# Minimum optical phonon frequency and elastic constant C12 in crystals of space group P4/mmm

With HSE06 in the unnamed code, we calculate the minimum optical phonon frequency and elastic constant C12 of 10 crystals of space group P4/mmm and list them below.

| crystal | min. optical phonon at Γ (cm⁻¹) | C12 (GPa) |
|---|---|---|
| La2CuPd | 47.3 | 45.5 |
| NbAl5Rh4 | 79.2 | 114.0 |
| TaW2Mo3 | 95.1 | 172.8 |
| Al4GaCo5 | 105.2 | 119.8 |
| ZrHf3N4 | 110.8 | 249.3 |
| Ta3In | 113.4 | 150.0 |
| TaAlCu2 | 133.2 | 104.8 |
| TaMo7 | 141.0 | 227.9 |
| NbWMo2 | 154.2 | 235.1 |
| V3Mo | 211.0 | 278.4 |

Where the elastic constant C12 is higher, the minimum optical phonon frequency tends to be higher too. TaW2Mo3 and TaAlCu2 break the tendency. The elastic constant C12 is higher for TaW2Mo3 (172.8 GPa, against 104.8 GPa), while the minimum optical phonon frequency is lower for TaW2Mo3 (95.1 cm⁻¹, against 133.2 cm⁻¹).